### Table of density of states near the Fermi level and defect formation energy for germanium vacancies

Below are the density of states near the Fermi level and defect formation energy of 8 germanium vacancies, all computed with PBEsol using VASP.

| crystal | crystal structure | defect | DOS within 0.4 eV of the Fermi level (states/eV per atom) | defect formation energy (eV) |
|---|---|---|---|---|
| Nb3Ge | Pm-3n | Ge vacancy, cell of 31 atoms | 1.124 | 3.320 |
| Pt2SiGe | Pmma | Ge vacancy, cell of 31 atoms | 0.202 | 0.836 |
| Si5Ge5Pb2 | P3m1 | Ge vacancy (site 3 of 5), cell of 35 atoms | 0.244 | 3.054 |
| Si4Ge3Sn | P3m1 | Ge vacancy (next to 4 Ge), cell of 31 atoms | 0.174 | 2.233 |
| HfTiSiGe | Pm | Ge vacancy (next to 3 Hf, 2 Si and 4 Ti), cell of 31 atoms | 0.496 | 2.459 |
| Mo3Ge | Pm-3n | Ge vacancy, cell of 31 atoms | 0.497 | 3.093 |
| Si3Ge4Pb | P-4m2 | Ge vacancy (next to 4 Si), cell of 31 atoms | 0.211 | 0.579 |
| Zr2V2SiGe | P4mm | Ge vacancy, cell of 23 atoms | 0.723 | 4.311 |

Crystals with a higher density of states near the Fermi level mostly have a higher defect formation energy as well. One exception is the Ge vacancy in Si3Ge4Pb compared with the Ge vacancy in Si4Ge3Sn: a higher density of states near the Fermi level (0.211 states/eV per atom against 0.174 states/eV per atom), but a lower defect formation energy (0.579 eV against 2.233 eV). The highest density of states near the Fermi level belongs to the Ge vacancy in Nb3Ge at 1.124 states/eV per atom, the lowest density of states near the Fermi level to the Ge vacancy in Si4Ge3Sn at 0.174 states/eV per atom.